For 18 films with (010) faces that contain antimony, the band gap, surface energy and mean nearest-neighbour distance were calculated in GPAW with PBE, and the table collects the results.

```
crystal              crystal structure    film  band gap (eV)  surface energy (J/m²)  mean nearest-neighbour distance (Å)
CoSbS(010)                      Pmn2_1   9.7 Å          0.000                   1.25                                 2.30
Al6SbAs4P(010)                      Cm  18.4 Å          0.838                   0.72                                 2.46
Al3SbAs2(010)                     Imm2  18.8 Å          0.612                   0.70                                 2.51
Al2GaSbAs2(010)                     Cm   6.3 Å          0.266                   0.62                                 2.51
Ga3SbAs2(010)                     Imm2  12.5 Å          0.571                   0.56                                 2.53
Ga5Sb2As3(010)                      Cm   6.3 Å          0.258                   0.52                                 2.53
Ga5SbAs4(010)                       Cm   8.3 Å          1.075                   0.51                                 2.50
Ga3Sb2As(010)                     Imm2   6.4 Å          0.179                   0.50                                 2.58
GaIn2Sb2As(010)                   Imm2   6.7 Å          0.000                   0.44                                 2.70
AlGa2SbAs2(010)                     Cm   4.2 Å          1.477                   0.44                                 2.47
AlGa2Sb2As(010)                   Imm2   4.3 Å          1.080                   0.41                                 2.55
Al3Ga3Bi2SbAs3(010)                 Cm  12.8 Å          0.553                   0.38                                 2.55
Bi3Sb(010)                          Cm   6.8 Å          0.000                   0.36                                 2.95
CuSbSe2(010)                      Pnma   6.1 Å          0.746                   0.24                                 2.44
Sn2Sb2Se5(010)                      Cm   8.9 Å          0.192                   0.18                                 2.74
Ge2BiSbTe5(010)                     Cm   9.2 Å          0.000                   0.17                                 2.82
GaAlSb2(010)                        Cm   5.5 Å          0.000                   0.16                                 2.87
BiSbTe2S(010)                     C2/m   4.2 Å          1.400                   0.11                                 2.65
```

A higher surface energy tended to go with a smaller mean nearest-neighbour distance. This did not hold for Ga3SbAs2(010) and CuSbSe2(010). Ga3SbAs2(010) had a higher surface energy (0.56 J/m², against 0.24 J/m² for CuSbSe2(010)), and yet its mean nearest-neighbour distance was larger: 2.53 Å against 2.44 Å.

A further exception appeared when Bi3Sb(010) was compared with BiSbTe2S(010). Despite the higher surface energy of Bi3Sb(010) (0.36 J/m², against 0.11 J/m² for BiSbTe2S(010)), the mean nearest-neighbour distance of Bi3Sb(010) came out larger: 2.95 Å for Bi3Sb(010) and 2.65 Å for BiSbTe2S(010). The mean nearest-neighbour distance ranged from 2.30 Å for CoSbS(010) to 2.95 Å for Bi3Sb(010).